### Maximum zone-centre phonon frequency without LO shift and volume per atom for a set of crystals that contain nitrogen

Calculations with PET-OMat-S, carried out in UPET, provide the maximum zone-centre phonon frequency without LO shift and volume per atom of the 10 crystals that contain nitrogen listed in the table below.

| crystal | structure | max. phonon at Γ, no LO shift (cm⁻¹) | volume per atom (Å³) |
|---|---|---|---|
| Ga4PN3 | P-43m | 540 | 13.8 |
| Y3Sc3InN7 | R3m | 586 | 13.1 |
| CrRuN2 | P3m1 | 603 | 11.0 |
| In4Sb3N | P-43m | 379 | 30.3 |
| Y3Sc4N7 | Cm | 593 | 13.0 |
| In4AsP2N | R3m | 477 | 24.5 |
| Zr7WN8 | P-3m1 | 503 | 12.3 |
| Zr2Ti2CN3 | R3m | 625 | 11.1 |
| Ru4N | Pm-3m | 358 | 12.7 |
| Ti3CN | R3m | 630 | 11.7 |

Of the crystals in the table, Ti3CN has the highest maximum zone-centre phonon frequency without LO shift (630 cm⁻¹) and Ru4N the lowest (358 cm⁻¹). The maximum zone-centre phonon frequency without LO shift and the volume per atom tend to move in opposite directions: crystals with a higher maximum zone-centre phonon frequency without LO shift mostly show a smaller volume per atom. Compared with Ru4N, Ga4PN3 has the higher maximum zone-centre phonon frequency without LO shift (540 cm⁻¹ against 358 cm⁻¹) and nevertheless the larger volume per atom (13.8 Å³ against 12.7 Å³), contrary to the tendency. The present calculations say nothing about whether each crystal can be synthesised, and certain of them exist only on paper.